Computed volume per atom and density for a set of crystals that contain vanadium

For 8 crystals that contain vanadium, the volume per atom and density were calculated with MACE-MPA-0, using MACE. The results are given in the table below.

| crystal | structure | volume per atom (Å³) | density (g/cm³) |
|---|---|---|---|
| TiV3S8 | Immm | 17.817 | 3.55 |
| V2Al5 | P4/mbm | 15.753 | 3.57 |
| YMg2VO6 | Cc | 12.871 | 3.67 |
| TiNbV2O8 | C2/m | 11.125 | 4.61 |
| Ti2V2PdSi3 | Pm | 14.645 | 5.50 |
| NbVCN | R3m | 10.095 | 6.99 |
| HfV2H4 | I4_1/a | 8.236 | 8.19 |
| TaVCo6 | Cmme | 11.762 | 10.33 |

The density and the volume per atom mostly move in opposite directions. A crystal with a higher density usually has a smaller volume per atom. Compare TaVCo6 and NbVCN: the density is higher for TaVCo6 (10.33 g/cm³ as opposed to 6.99 g/cm³), yet the volume per atom of TaVCo6 is larger, at 11.762 Å³ against 10.095 Å³. Density equals mean atomic mass divided by volume per atom. For TaVCo6, the volume per atom is larger than for NbVCN, but the mean atomic mass is 73 u against 42 u. The heavier atoms explain why TaVCo6 is still the denser of the two. The volume per atom ranges from 8.236 Å³ for HfV2H4 to 17.817 Å³ for TiV3S8. It should be kept in mind that some of these crystals exist only on paper. Calculations like these cannot show whether they can be made.